### Calculated minimum direct gap and effective hole mass of crystals that contain bromine

The table lists the minimum direct gap and effective hole mass of 7 crystals that contain bromine, calculated with revTPSS in VASP.

| crystal | structure | minimum direct gap (eV) | hole mass (mₑ) |
|---|---|---|---|
| RbBr | rock salt | 4.68 | 1.6 |
| NaBr | rock salt | 4.47 | 1.0 |
| Ca2PBr | P-6m2 | 1.59 | 0.9 |
| CuBr | zinc blende | 0.56 | 0.5 |
| RbPbI2Br | Pmmm | 2.37 | 0.4 |
| CsAuBr3 | I4/mmm | 0.62 | 0.2 |
| Tl3SbBr6 | Fm-3m | 1.01 | 0.1 |

Crystals with a larger minimum direct gap mostly have a larger effective hole mass as well. One exception is Tl3SbBr6 against CuBr: Tl3SbBr6 has the larger minimum direct gap (1.01 eV against 0.56 eV), yet its effective hole mass is smaller (0.1 mₑ against 0.5 mₑ).